With PBE in CP2K, the maximum atomic spin moment and degree of spin polarisation near the Fermi level were calculated for 12 crystals that contain titanium. The results are listed in the table. Unlike the other columns, the mean atomic mass is taken from the formula. No calculation is needed for it.

\begin{tabular}{lrrrr}
\hline
crystal & structure & mean atomic mass (u) & max. spin moment of an atom (μB) & degree of spin polarisation (\%) \\
\hline
SrZrTi2O6 & R32 & 37 & 0.9 & 70 \\
TiRuO4 & Cmmm & 35 & 1.1 & 40 \\
TiGaInAs3 & P3m1 & 76 & 1.1 & 87 \\
TiVPb2O6 & P4/mmm & 61 & 1.1 & 95 \\
Ti3Al3Ru2 & Pmm2 & 53 & 0.4 & 3 \\
Ti5TaC4 & P3m1 & 47 & 0.3 & 18 \\
TiCrSe2 & P-3m1 & 64 & 4.0 & 1 \\
TiS & zinc blende & 40 & 0.9 & 53 \\
TiCoNiCu & P4mm & 57 & 0.8 & 16 \\
Na2Ti2Sb2O & I4/mmm & 57 & 0.3 & 17 \\
Ti2FeMo & P2/m & 62 & 1.4 & 3 \\
Y2TiGe2 & P4/mbm & 74 & 1.6 & 36 \\
\hline
\end{tabular}

Between mean atomic mass and degree of spin polarisation near the Fermi level, no clear connection appears in this table. Nearly equal mean atomic mass does not mean equal degree of spin polarisation near the Fermi level here. TiVPb2O6 has 61 u and 95 %. Ti2FeMo has 62 u and 3 %.